# Crystals of space group I4/mmm: maximum zone-centre phonon frequency without LO shift, formation energy and minimum optical phonon frequency

Each row is one of 7 crystals of space group I4/mmm. The maximum zone-centre phonon frequency without LO shift, formation energy and minimum optical phonon frequency come from calculations with MACE-MPA-0. The program was MACE 0.3.16.

| crystal | max. phonon at Γ, no LO shift (cm⁻¹) | formation energy (eV/atom) | min. optical phonon at Γ (cm⁻¹) |
|---|---|---|---|
| WAs2 | 192.69 | 0.19 | 112.02 |
| Y2Ga5In | 197.86 | -0.51 | -40.49 |
| LiReBiSb | 283.16 | 0.30 | -101.33 |
| Al3Mo | 325.08 | -0.32 | 181.74 |
| Zn2InPO2 | 454.91 | -0.79 | -47.68 |
| HfNb3N4 | 473.69 | -1.15 | -119.16 |
| Li2Nb2CdO7 | 745.93 | -2.30 | -116.98 |

- Of all the crystals here, LiReBiSb has the highest formation energy: 0.30 eV/atom. At the other end sits Li2Nb2CdO7, with -2.30 eV/atom.
- Crystals with a higher maximum zone-centre phonon frequency without LO shift tend to have a lower formation energy. The rule is not strict.
- Compare LiReBiSb and WAs2. LiReBiSb has the higher maximum zone-centre phonon frequency without LO shift, 283.16 cm⁻¹ against 192.69 cm⁻¹. But its formation energy, 0.30 eV/atom, is higher than the 0.19 eV/atom of WAs2.

Read the minus signs with care. A negative entry here is an imaginary frequency, and it tells us that the structure is unstable as it stands.